### Degree of spin polarisation near the Fermi level and lattice parameter a for a set of crystals with the cubic Laves structure

Below are calculated values of degree of spin polarisation near the Fermi level and lattice parameter a for 7 crystals with the cubic Laves structure. The calculations used PBEsol in VASP.

| crystal | degree of spin polarisation (%) | a (Å) |
|---|---|---|
| CeMg2 | 65.73 | 8.50 |
| ErAl2 | 75.67 | 7.79 |
| Li2Eu | 49.68 | 8.61 |
| GdRh2 | 1.55 | 7.46 |
| TiTa2 | 23.17 | 7.62 |
| GdFe2 | 13.31 | 7.13 |
| NbFe2 | 3.09 | 6.68 |

Li2Eu has the largest lattice parameter a in the table, at 8.61 Å. NbFe2 has the smallest, at 6.68 Å. Where the degree of spin polarisation near the Fermi level is higher, the lattice parameter a is mostly larger too. Compare ErAl2 with Li2Eu. The degree of spin polarisation near the Fermi level of ErAl2 is higher, at 75.67 % versus 49.68 %. Its lattice parameter a, at 7.79 Å versus 8.61 Å, is smaller all the same.